Computed mean nearest-neighbour distance, surface energy and band gap for a set of films with (110) faces

This table contains calculated mean nearest-neighbour distance, surface energy and band gap for 17 films with (110) faces. Method: r2SCAN+D4. Code: unnamed code.

| crystal | crystal structure | film | mean nearest-neighbour distance (Å) | surface energy (J/m²) | band gap (eV) |
|---|---|---|---|---|---|
| ThSiO4(110) | I4_1/amd | 10.1 Å | 1.75 | 1.4 | 4.74 |
| BP(110) | zinc blende | 8.0 Å | 1.92 | 2.3 | 0.78 |
| MgF2(110) | rutile | 9.8 Å | 1.94 | 0.9 | 6.86 |
| Ag2O3(110) | Fdd2 | 16.2 Å | 1.98 | 1.8 | 0.27 |
| MgO(110) | rock salt | 9.0 Å | 2.03 | 2.6 | 2.69 |
| Mg3ZnO4(110) | P4/mmm | 4.2 Å | 2.09 | 1.1 | 2.89 |
| MgZnO2(110) | P4/mmm | 12.7 Å | 2.11 | 1.1 | 1.96 |
| ZnCdO2(110) | P4/mmm | 4.5 Å | 2.13 | 0.8 | 0.42 |
| Cu2SiS3(110) | Cmc2_1 | 10.9 Å | 2.15 | 0.6 | 1.54 |
| AgGaS2(110) | I-42d | 4.1 Å | 2.27 | 0.5 | 2.89 |
| BeTe(110) | zinc blende | 17.8 Å | 2.42 | 0.6 | 2.01 |
| Cd2SeS(110) | I-42d | 8.4 Å | 2.52 | 0.5 | 1.94 |
| ZnTe(110) | zinc blende | 10.9 Å | 2.60 | 0.4 | 2.19 |
| GaSb(110) | zinc blende | 11.0 Å | 2.63 | 0.7 | 0.70 |
| CdSiBi2(110) | I-42d | 11.5 Å | 2.72 | 0.4 | 0.27 |
| CdTe(110) | zinc blende | 14.0 Å | 2.79 | 0.3 | 1.67 |
| In(110) | fcc | 9.8 Å | 3.21 | 0.5 | 0.00 |

Of the crystals listed, In(110) has the largest mean nearest-neighbour distance (3.21 Å) and ThSiO4(110) the smallest (1.75 Å). Crystals with a higher surface energy tend to have a smaller mean nearest-neighbour distance. The trend does not hold for GaSb(110) relative to AgGaS2(110): surface energy 0.7 J/m² against 0.5 J/m², mean nearest-neighbour distance 2.63 Å against 2.27 Å. The crystal with the higher surface energy thus has the larger mean nearest-neighbour distance.